The table below covers 8 crystals of four elements. The density and volume per atom in it were calculated with PBE, using VASP.

| crystal | density (g/cm³) | volume per atom (Å³) |
|---|---|---|
| TiWCN (P3m1) | 10.304 | 10.38 |
| Mn3ZnCd2Te6 (P312) | 6.473 | 26.09 |
| Ba2SrNb3O9 (P-3m1) | 6.274 | 13.85 |
| Al2GaInN4 (P4mm) | 5.735 | 10.66 |
| AlGaIn3Sb5 (Pm) | 5.138 | 33.94 |
| TiZnCO (R3m) | 4.552 | 12.88 |
| Mg6FeNiO8 (Fm-3m) | 4.202 | 9.59 |
| CsLiMoO4 (I-4) | 3.339 | 21.30 |

The density spans from 3.339 g/cm³ for CsLiMoO4 up to 10.304 g/cm³ for TiWCN. For volume per atom and density, there's no clear pattern across the table. It helps to write down the relation: density equals mean atomic mass over volume per atom. If we use u for mass and Å³ for volume, a factor of 1.6605 converts the result to g/cm³. Take the 4 crystals that contain oxygen. Their mean density is 4.592 g/cm³. For the remaining crystals it's 6.912 g/cm³.